**Shear modulus and elastic constant C44 of crystals that contain gold**

We calculate the shear modulus and elastic constant C44 of 8 crystals that contain gold with optB88-vdW, running CP2K, and collect the results in this table. The mean atomic mass does not come from the calculations. It follows directly from the formula.

| crystal | shear modulus (GPa) | mean atomic mass (u) | C44 (GPa) |
|---|---|---|---|
| Ti3AuC (Pm-3m) | 104 | 71 | 85 |
| Sc2AgAu (Heusler) | 35 | 99 | 46 |
| CaCdAu2 (Heusler) | 18 | 137 | 27 |
| LiAu2 (CdI2 type) | 23 | 134 | 16 |
| AuBr (P4_2/ncm) | 8 | 138 | 9 |
| AuCl (P4_2/ncm) | 7 | 116 | 8 |
| AuI (P4_2/ncm) | 8 | 162 | 8 |
| AuSi (NiAs type) | 15 | 113 | 6 |

As a rule, though not without exceptions, the shear modulus is higher where the elastic constant C44 is higher. AuBr breaks the pattern relative to AuSi. Its elastic constant C44 is higher (9 GPa against 6 GPa), while its shear modulus is lower (8 GPa against 15 GPa). The table's highest elastic constant C44 belongs to Ti3AuC (85 GPa), its lowest to AuSi (6 GPa). The elastic constant C44 follows no steady trend as one element moves down its group: AuCl 8 GPa, AuBr 9 GPa, AuI 8 GPa.